# Surface energy and mean nearest-neighbour distance across films with (100) faces

For this table we took 9 films with (100) faces and ran MACE-MPA-0 calculations in MACE to get their surface energy and mean nearest-neighbour distance.

| crystal | crystal structure | film | surface energy (J/m²) | mean nearest-neighbour distance (Å) |
|---|---|---|---|---|
| PtIrO4(100) | P-42_1m | 4.6 Å | 1.3 | 1.937 |
| Si3GeC2(100) | Imm2 | 9.7 Å | 1.3 | 1.966 |
| Ba2CuO3(100) | Immm | 7.5 Å | 0.9 | 2.149 |
| NiSi(100) | Pnma | 10.1 Å | 2.0 | 2.290 |
| Co2Si(100) | Pnma | 9.6 Å | 2.3 | 2.309 |
| PdPtS2(100) | P2/m | 9.2 Å | 0.7 | 2.317 |
| Ag3PSe4(100) | Pmn2_1 | 11.8 Å | 0.2 | 2.384 |
| Cu3Sn(100) | Pmmn | 4.3 Å | 0.7 | 2.625 |
| Pb2SeS(100) | Pmn2_1 | 4.3 Å | 0.2 | 2.795 |

When we lined up mean nearest-neighbour distance against surface energy, the crystals with a larger mean nearest-neighbour distance mostly had a lower surface energy, though not in every case. Co2Si(100) and PtIrO4(100) were among the cases that broke the trend. With 2.309 Å, Co2Si(100) had a mean nearest-neighbour distance that was larger than the 1.937 Å of PtIrO4(100), and still its surface energy of 2.3 J/m² was higher than the 1.3 J/m² of PtIrO4(100). When we split the table, the 3 crystals that contain silicon averaged a surface energy of 1.9 J/m² and the rest one of 0.7 J/m².